### Lattice parameter c, density of states near the Fermi level and lattice parameter b for crystals of space group Pm that contain silicon

This table collects calculated lattice parameter c, density of states near the Fermi level and lattice parameter b for 8 crystals of space group Pm that contain silicon, obtained with LDA as implemented in SIESTA.

```
crystal      c (Å)  DOS within 0.2 eV of the Fermi level (states/eV per atom)  b (Å)
NiPt2IrSi4  5.8713                                                       0.24  3.488
PdPt3Si4    5.9398                                                       0.23  3.549
HfV3Si4     6.1679                                                       0.73  3.636
HfTa2WSi4   6.1833                                                       0.47  3.934
PtIr2RuSi4  6.3136                                                       0.25  3.149
HfTa3Si4    6.4558                                                       0.46  3.740
HfTi3Si4    6.5193                                                       0.28  3.625
HfNb3Si4    6.5357                                                       0.50  3.706
```

For density of states near the Fermi level, the extremes are HfV3Si4 with 0.73 states/eV per atom and PdPt3Si4 with 0.23 states/eV per atom. Crystals with a larger lattice parameter b mostly have a higher density of states near the Fermi level as well.

This does not hold for PdPt3Si4 and PtIr2RuSi4. The lattice parameter b of PdPt3Si4 is larger (3.549 Å against 3.149 Å), while its density of states near the Fermi level is lower (0.23 states/eV per atom against 0.25 states/eV per atom). For HfV3Si4 0.73 states/eV per atom, HfNb3Si4 0.50 states/eV per atom, HfTa3Si4 0.46 states/eV per atom, which differ only in one element taken down a group, the density of states near the Fermi level drops at each step. Split by whether they contain platinum, the crystals give mean values of density of states near the Fermi level of 0.24 states/eV per atom for the 3 that do and 0.49 states/eV per atom for those that do not.